**Table of surface energy, electron affinity and mean nearest-neighbour distance for films with (11-20) faces**

The table lists 9 films with (11-20) faces with their surface energy, electron affinity and mean nearest-neighbour distance. We calculate all values with PBEsol in VASP.

| crystal | crystal structure | film | surface energy (J/m²) | electron affinity (eV) | mean nearest-neighbour distance (Å) |
|---|---|---|---|---|---|
| MgZnO2(11-20) | R-3m | 4.5 Å | 2.01 | 4.05 | 2.0105 |
| AlP(11-20) | wurtzite | 5.8 Å | 0.97 | 4.55 | 2.3318 |
| Ga2PN(11-20) | R3m | 5.3 Å | 0.80 | 4.53 | 2.0082 |
| MgHgO2(11-20) | P3m1 | 5.1 Å | 0.71 | 4.23 | 1.9541 |
| AlGa3As2P2(11-20) | R3m | 3.9 Å | 0.64 | 3.81 | 2.3317 |
| Al2SbP(11-20) | P3m1 | 4.1 Å | 0.54 | 3.87 | 2.3854 |
| AlInSbAs(11-20) | P3m1 | 8.6 Å | 0.51 | 3.92 | 2.5414 |
| MgZn2CdS4(11-20) | R3m | 9.8 Å | 0.45 | 3.76 | 2.3287 |
| Zn3Cd2Te2S3(11-20) | R3m | 8.2 Å | 0.21 | 3.85 | 2.3911 |

MgZn2CdS4(11-20) shows the smallest electron affinity, 3.76 eV. AlP(11-20) shows the largest, 4.55 eV. As a rule, a higher surface energy comes with a larger electron affinity. The rule is a tendency, not a law. An exception is MgZnO2(11-20) against Ga2PN(11-20). Its surface energy is higher (2.01 J/m² against 0.80 J/m²), yet its electron affinity is smaller (4.05 eV against 4.53 eV). We see the same break with AlGa3As2P2(11-20) and AlInSbAs(11-20). For AlGa3As2P2(11-20), the surface energy is 0.64 J/m² and the electron affinity is 3.81 eV. For AlInSbAs(11-20), the surface energy is 0.51 J/m² and the electron affinity is 3.92 eV. So AlGa3As2P2(11-20) has the higher surface energy, yet its electron affinity is smaller. The mean electron affinity is 3.89 eV for the 3 crystals that contain zinc and 4.15 eV for all others.